Density of states near the Fermi level and surface energy for a set of films with (11-20) faces

The table lists the density of states near the Fermi level and surface energy of 17 films with (11-20) faces, as calculated with PBEsol in GPAW 26.7.0.

```
crystal            crystal structure    film  DOS within 0.2 eV of the Fermi level (states/eV per atom)  surface energy (J/m²)
AlB2(11-20)                   P6/mmm   6.0 Å                                                       0.23                  2.385
ZrWN2(11-20)                   P-6m2   7.3 Å                                                       0.28                  1.177
WP(11-20)                    WC type   4.8 Å                                                       0.29                  2.452
CoCuSi4(11-20)                  R-3m   7.7 Å                                                       0.32                  1.321
TlAuP2(11-20)                    R3m   6.1 Å                                                       0.35                  0.294
TaNbC2(11-20)                   R-3m   9.4 Å                                                       0.39                  3.483
TaNb3N4(11-20)                 P-6m2   7.4 Å                                                       0.49                  2.944
VWCN(11-20)                      R3m   9.0 Å                                                       0.57                  2.438
CaIn2(11-20)                P6_3/mmc   9.7 Å                                                       0.60                  0.900
CoNiSi2Ge2(11-20)               R-3m   5.8 Å                                                       0.64                  1.486
TiWN(11-20)                     P3m1   4.5 Å                                                       0.66                  3.138
NbMoAs2(11-20)                 P-6m2   9.5 Å                                                       0.75                  1.430
ZnCuS2(11-20)                   P3m1   5.5 Å                                                       0.77                  0.602
TiS(11-20)                   WC type  11.3 Å                                                       0.83                  1.995
FeNi(11-20)                     R-3m   8.7 Å                                                       1.06                  2.657
HfTi2(11-20)                   P-6m2   9.3 Å                                                       1.56                  2.068
HfTa(11-20)                     R-3m   7.6 Å                                                       1.56                  2.193
```

In the present data, the density of states near the Fermi level and the surface energy are not related in any evident way. For the 3 crystals that contain tantalum, the mean surface energy amounts to 2.873 J/m². For all others it is 1.739 J/m².